The table lists the transverse speed of sound and shear modulus of 8 crystals of space group C2/m. All values were calculated with PET-OMat-S in UPET.

| crystal | transverse speed of sound (km/s) | shear modulus (GPa) |
|---|---|---|
| Li4BrCl3 | 2.7 | 18.44 |
| Pb4Te2SeS | 1.7 | 22.36 |
| PtSn3Se4S4 | 2.1 | 23.16 |
| MnFe2Co2 | 3.2 | 83.11 |
| Hf2W3Si10 | 3.5 | 107.75 |
| Hf5NbN6 | 3.2 | 127.15 |
| Sc4AlN5 | 5.9 | 143.73 |
| ZrHf2WC4 | 3.9 | 180.91 |

The transverse speed of sound is highest for Sc4AlN5 (5.9 km/s) and lowest for Pb4Te2SeS (1.7 km/s). The transverse speed of sound and the shear modulus tend to rise together. A higher transverse speed of sound mostly goes with a higher shear modulus. Compare Li4BrCl3 and Pb4Te2SeS. Li4BrCl3 has a higher transverse speed of sound, 2.7 km/s against 1.7 km/s. Yet its shear modulus is lower, 18.44 GPa against 22.36 GPa.